This table contains 9 crystals that contain hafnium together with their density and effective hole mass. None of the values were taken from elsewhere, since I calculated all of them with PBE in VASP.

| crystal | density (g/cm³) | hole mass (mₑ) |
|---|---|---|
| ZrHf2SiO8 (Pmm2) | 7.7 | 1.5 |
| Hf2TiSiO8 (Cmm2) | 7.1 | 2.4 |
| BaHfAl2O6 (R32) | 6.9 | 1.1 |
| Zr2HfSiO8 (I-42m) | 6.6 | 2.1 |
| HfSi4GeN8 (R3m) | 5.9 | 0.6 |
| HfAg4S4 (I-42m) | 5.8 | 2.0 |
| NaLaHf2Se6 (Amm2) | 5.7 | 0.6 |
| Mg4Hf2SiSnN8 (P1) | 5.6 | 2.2 |
| ZrHfTiSiO8 (Pmm2) | 3.7 | 2.2 |

At the top of the range for density is ZrHf2SiO8 with 7.7 g/cm³, and at the bottom is ZrHfTiSiO8 with 3.7 g/cm³. Comparing the effective hole mass with the density, I did not see a consistent pattern in these crystals.